## Crystals that contain oxygen: calculated effective electron mass and birefringence

The effective electron mass and birefringence shown here for 6 crystals that contain oxygen were not measured but calculated, with r2SCAN+D3(BJ) as implemented in the unnamed code. The atomic positions and cell shapes were taken from an earlier relaxation with r2SCAN.

```
crystal,structure,electron mass (mₑ),"birefringence, extraordinary less ordinary index"
Na3NbO8,I-42m,2.47,0.0495
Al3InO6,R-3,0.39,-0.0979
Mg2GeSnO6,R3,0.33,-0.0920
Ca2AuBrO2,R-3m,0.56,-0.0382
Cs3NbO8,I-42m,2.06,0.0018
HfZnO3,R-3,0.41,-0.1209
```

The birefringence was highest for Na3NbO8, at 0.0495, and lowest for HfZnO3, at -0.1209. The effective electron mass and the birefringence tended to rise together: where the effective electron mass was larger, the birefringence was usually higher as well. This did not hold for HfZnO3 and Mg2GeSnO6. The effective electron mass of HfZnO3, 0.41 mₑ, exceeded that of Mg2GeSnO6, 0.33 mₑ, but the birefringence of HfZnO3 was lower, at -0.1209 against -0.0920.